Films that contain zirconium: surface energy and mean nearest-neighbour distance

Below are 12 films that contain zirconium. For each, the table gives surface energy and mean nearest-neighbour distance, calculated with MACE-MPA-0 in MACE.

```json
[
  {"crystal": "Zr2HfS6(11-20)", "crystal structure": "P-3m1", "film": "9.4 Å", "surface energy (J/m²)": 0.1, "mean nearest-neighbour distance (Å)": 2.4833},
  {"crystal": "ZrInCuBi(100)", "crystal structure": "P4/nmm", "film": "8.4 Å", "surface energy (J/m²)": 0.4, "mean nearest-neighbour distance (Å)": 2.7824},
  {"crystal": "SrZrTiPbO6(100)", "crystal structure": "I-4", "film": "11.4 Å", "surface energy (J/m²)": 0.8, "mean nearest-neighbour distance (Å)": 2.0696},
  {"crystal": "ZrO2(100)", "crystal structure": "C2/m", "film": "12.6 Å", "surface energy (J/m²)": 0.8, "mean nearest-neighbour distance (Å)": 2.0257},
  {"crystal": "ZrGeO4(010)", "crystal structure": "P2_1/c", "film": "4.7 Å", "surface energy (J/m²)": 0.9, "mean nearest-neighbour distance (Å)": 1.8662},
  {"crystal": "Zr2HfN3(001)", "crystal structure": "I4/mmm", "film": "13.8 Å", "surface energy (J/m²)": 1.4, "mean nearest-neighbour distance (Å)": 2.2272},
  {"crystal": "Zr2Ga(101)", "crystal structure": "I4/mcm", "film": "6.3 Å", "surface energy (J/m²)": 1.6, "mean nearest-neighbour distance (Å)": 2.7920},
  {"crystal": "Zr2Rh(101)", "crystal structure": "I4/mcm", "film": "4.2 Å", "surface energy (J/m²)": 1.7, "mean nearest-neighbour distance (Å)": 2.6136},
  {"crystal": "ZrHfC2(110)", "crystal structure": "P4/mmm", "film": "9.3 Å", "surface energy (J/m²)": 2.0, "mean nearest-neighbour distance (Å)": 2.2971},
  {"crystal": "ZrTi4N5(001)", "crystal structure": "Immm", "film": "15.1 Å", "surface energy (J/m²)": 2.4, "mean nearest-neighbour distance (Å)": 2.0844},
  {"crystal": "ZrTi5N6(010)", "crystal structure": "C2/m", "film": "13.7 Å", "surface energy (J/m²)": 2.6, "mean nearest-neighbour distance (Å)": 2.0756},
  {"crystal": "ZrHf2CN2(10-10)", "crystal structure": "P-3m1", "film": "11.3 Å", "surface energy (J/m²)": 2.7, "mean nearest-neighbour distance (Å)": 2.1811}
]
```

Knowing the mean nearest-neighbour distance of a crystal here does not help predict its surface energy. By mean nearest-neighbour distance, ZrInCuBi(100) and Zr2Ga(101) are almost equal (2.7824 Å and 2.7920 Å). By surface energy, they are not: 0.4 J/m² against 1.6 J/m².